Films with (010) faces: calculated electron affinity, minimum direct gap and ionisation energy

Using LDA in GPAW 26.7.0, we computed the electron affinity, minimum direct gap and ionisation energy of 14 films with (010) faces. The table summarizes what came out. Before these calculations, all structures had been relaxed with PBEsol.

| crystal | crystal structure | film | electron affinity (eV) | minimum direct gap (eV) | ionisation energy (eV) |
|---|---|---|---|---|---|
| GaBSO2(010) | Ima2 | 18.0 Å | 5.353 | 1.10 | 6.43 |
| In4Te3O3(010) | Cm | 8.3 Å | 4.799 | 0.78 | 5.52 |
| Ga3AsP2(010) | Cm | 11.7 Å | 4.407 | 1.49 | 5.35 |
| BiSI(010) | Pnma | 8.3 Å | 4.378 | 1.89 | 6.22 |
| Bi2Se3(010) | Pnma | 8.2 Å | 4.297 | 1.19 | 5.44 |
| Al2GaSb3(010) | Imm2 | 19.6 Å | 4.124 | 0.98 | 4.74 |
| Si5Ge(010) | Imm2 | 17.4 Å, H-capped | 3.932 | 0.72 | 4.65 |
| InI(010) | Cmcm | 18.7 Å | 3.564 | 1.30 | 4.81 |
| AgBiO2(010) | C2/m | 7.1 Å | 3.519 | 1.66 | 5.17 |
| ZrTiPb2O6(010) | Amm2 | 12.0 Å | 3.461 | 2.32 | 5.76 |
| K3S2Cl3O7(010) | – | 8 Å, S at the surface | 3.027 | 3.31 | 6.33 |
| CsGaSe3(010) | P2_1/c | 6.4 Å | 2.613 | 2.01 | 4.53 |
| Li4BrCl3(010) | C2/m | 9.1 Å | 2.014 | 4.58 | 6.60 |
| NaHO(010) | P2_1/m | 8.4 Å | 1.820 | 2.70 | 4.47 |

The largest minimum direct gap in the table belongs to Li4BrCl3(010), and the smallest minimum direct gap belongs to Si5Ge(010). The table shows an inverse tendency between electron affinity and minimum direct gap. A larger electron affinity mostly comes with a smaller minimum direct gap.

Ga3AsP2(010) and Si5Ge(010) go against this tendency. The electron affinity of Ga3AsP2(010) (4.407 eV) is larger than that of Si5Ge(010) (3.932 eV), yet its minimum direct gap (1.49 eV) is larger than the minimum direct gap of Si5Ge(010) (0.72 eV). A second exception is BiSI(010), which has a larger electron affinity than InI(010) (4.378 eV against 3.564 eV), yet its minimum direct gap is larger than that of InI(010) (1.89 eV against 1.30 eV).